### Change in volume per atom, distance to the site's neighbours and density of states near the Fermi level of point defects in crystals that contain silicon

This table gathers calculated change in volume per atom, distance to the site's neighbours and density of states near the Fermi level for 9 point defects in crystals that contain silicon. The calculations were done in CP2K with PBE.

```
crystal   crystal structure                                             defect  change in volume (%)  mean distance to neighbours (Å)  DOS within 0.4 eV of the Fermi level (states/eV per atom)
Si5C                   Imm2                                              20% B                   0.7                            2.036                                                      0.082
Si9GeC2                P3m1                                           2.78% As                   0.3                            2.395                                                      0.106
ZnIr2Si2              P-3m1                                             25% Ge                   1.0                            2.495                                                      0.351
Ru5Si4Ge               R-3m                                           8.33% Al                   0.1                            2.587                                                      0.192
WSi2                 I4/mmm                                           11.1% Ti                   0.4                            2.628                                                      0.212
Si3Ge5C2                 Cm                                             20% Sb                   5.2                            2.665                                                      0.205
Ni8Si3Ge                 Pm                                           6.25% Au                   3.2                            2.677                                                      0.449
PdPtSi2              Pmc2_1  6.25% Sn, +2.4% biaxial strain in the (010) plane                   1.4                            2.793                                                      0.273
Ta2NbSi6               C222                                           4.17% Al                   0.5                            2.871                                                      0.308
```

The distance to the site's neighbours spans from 2.036 Å for Si5C with 20% B to 2.871 Å for Ta2NbSi6 with 4.17% Al. On the whole, the distance to the site's neighbours goes up with the density of states near the Fermi level: where the density of states near the Fermi level is higher, the distance to the site's neighbours tends to be larger too. ZnIr2Si2 with 25% Ge and Si3Ge5C2 with 20% Sb go against this. Although ZnIr2Si2 with 25% Ge has the higher density of states near the Fermi level of the two, 0.351 states/eV per atom against 0.205 states/eV per atom, its distance to the site's neighbours is smaller, 2.495 Å against 2.665 Å. The mean distance to the site's neighbours is 2.365 Å for the 3 crystals that contain carbon and 2.675 Å for those that do not.